### Point defects in crystals that contain arsenic: change in volume per atom, density of states near the Fermi level and substitution energy

For 14 point defects in crystals that contain arsenic, the change in volume per atom, density of states near the Fermi level and substitution energy were calculated with PBE, using the unnamed code, and the results are collected in the following table.

\begin{tabular}{lrrrrr}
\hline
crystal & crystal structure & defect & change in volume (\%) & DOS within 0.4 eV of the Fermi level (states/eV per atom) & substitution energy (eV) \\
\hline
ScBAs2 & Cm & Sn-doped, cell of 36 atoms & 2.0 & 0.27 & 2.646 \\
Al2Ga2AsPN2 & P2 & Si-doped, cell of 32 atoms & 0.3 & 0.18 & 1.903 \\
ZnSiAs2 & R3m & Sb-doped, cell of 28 atoms & 3.9 & 0.25 & 1.767 \\
Fe4AsP & P4mm & Sn-doped, cell of 24 atoms & 2.6 & 0.97 & 1.494 \\
In2AsN & R3m & C-doped, −2\% biaxial strain in the (0001) plane, cell of 28 atoms & 0.5 & 0.19 & 1.184 \\
MnCuAs & Pnma & Zn-doped, cell of 24 atoms & 1.5 & 0.55 & 0.347 \\
Cu6PtAs & Fm-3m & Pd-doped, cell of 32 atoms & -0.1 & 0.34 & 0.213 \\
GaAs & NiAs type & Sn-doped, cell of 36 atoms & 1.5 & 0.47 & 0.112 \\
NaLiSn4As4 & P2/m & Ga-doped, cell of 30 atoms & 0.1 & 0.27 & 0.093 \\
BaSrPd4As4 & C2/m & Sb-doped, cell of 30 atoms & 1.6 & 0.45 & 0.029 \\
SrCu4As2 & R-3m & Se-doped, cell of 28 atoms & 0.4 & 0.22 & -0.041 \\
Sn4As3P & Pm-3m & Al-doped, cell of 32 atoms & -1.5 & 0.37 & -0.243 \\
CaCoAgAs2 & I-4m2 & Ni-doped, cell of 30 atoms & 0.0 & 0.65 & -0.531 \\
Rb3As & P6\_3/mmc & S-doped, cell of 24 atoms & -0.2 & 0.15 & -1.346 \\
\hline
\end{tabular}

In this table, the density of states near the Fermi level and the change in volume per atom show no clear relation. Sn-doped Fe4AsP shows the highest density of states near the Fermi level in the table (0.97 states/eV per atom), while the lowest belongs to S-doped Rb3As (0.15 states/eV per atom). The defects are neutral, and their energies refer to atoms exchanged with the pure elements.